Crystals of space group R-3c: band gaps

Values of band gaps for 7 crystals of space group R-3c. They were calculated in VASP 6.6.1 with mBJ. Before these calculations, all structures had been relaxed with PBEsol. Mean atomic mass comes from the formula alone, not from the calculations.

| crystal | mean atomic mass (u) | band gap (eV) |
|---|---|---|
| AlH3 | 8 | 4.133 |
| LiNO3 | 14 | 5.034 |
| LiPO3 | 17 | 6.399 |
| MgTiO3 | 24 | 3.450 |
| LiAsO3 | 26 | 4.352 |
| Y2O3 | 45 | 6.144 |
| LiTaO3 | 47 | 4.599 |

LiPO3 has the largest band gap in the table, 6.399 eV. MgTiO3 has the smallest band gap, 3.450 eV. In this table, band gap and mean atomic mass show no clear relation. For LiNO3 5.034 eV, LiPO3 6.399 eV, LiAsO3 4.352 eV, only one element differs, going down its group. The band gap is not monotonic along the series.